We calculated the band gaps of 10 crystals of space group R-3 with r2SCAN, using VASP 6.6.1, and collected the results in the table below. Relaxation of the structures was done separately, with PBE. The mean atomic mass comes straight from the formula, not from the calculations.

```
crystal    mean atomic mass (u)  band gap (eV)
AlGaSe3                    66.7          0.312
TiNiO3                     30.9          2.122
Hf3SiO8                    57.6          3.612
La2MgCrO6                  45.0          0.000
AgSbO3                     55.5          0.391
Sc3GaO6                    30.1          4.690
La2MgMoO6                  49.4          0.000
AlGaBi2O6                  61.1          2.985
TiVO3                      29.4          0.000
La2MgWO6                   58.2          0.279
```

In the table, 3 crystals contain lanthanum. Their mean band gap is 0.093 eV, compared with 2.016 eV for the rest. Sorting by band gap leaves the mean atomic mass scattered without a visible pattern. Some of these crystals exist only on paper. Whether the others can all be made is not something these calculations show.